## Computed minimum direct gaps of crystals that contain oxygen

For 20 crystals that contain oxygen, we calculated minimum direct gaps with HSE06@PBE as implemented in GPAW 26.7.0, and the results are collected below. The geometries come from an earlier relaxation with r2SCAN. The mean atomic mass in the table is not a calculated result: it follows directly from the chemical formula.

| crystal | structure | mean atomic mass (u) | minimum direct gap (eV) |
|---|---|---|---|
| LaLuO3 | P3m1 | 72.4 | 6.10 |
| Ba2SrHf3O9 | P4/mmm | 69.4 | 5.65 |
| PbZrO3 | Pnma | 69.3 | 3.85 |
| La2O3 | Ia-3 | 65.2 | 5.30 |
| BaZr2PbO6 | Cmcm | 62.3 | 4.69 |
| Hf3GeO8 | Cmmm | 61.3 | 2.86 |
| LaLuMgO4 | Aem2 | 57.5 | 5.89 |
| Sr2TaInO6 | Fm-3m | 56.7 | 5.95 |
| NaBiO3 | R-3 | 56.0 | 2.83 |
| Ba3SrMo4O16 | P1 | 47.5 | 5.83 |
| SrCaTaGaO6 | I-4 | 47.4 | 6.13 |
| Ag2SO4 | Fddd | 44.5 | 3.22 |
| Sr3Nb2O8 | R-3m | 44.4 | 5.88 |
| MgCdMo2O8 | P2 | 38.1 | 4.19 |
| MgZn2O3 | I-4m2 | 33.8 | 3.25 |
| YMg2NbO6 | Cc | 32.6 | 5.57 |
| Ca2SO | P4/mmm | 32.1 | 3.95 |
| SiGeO4 | P-42_1m | 27.5 | 5.10 |
| InP3O9 | Cc | 27.1 | 6.66 |
| Al2O3 | Ia-3 | 20.4 | 7.36 |

For these crystals, the minimum direct gap does not follow the mean atomic mass in any consistent way.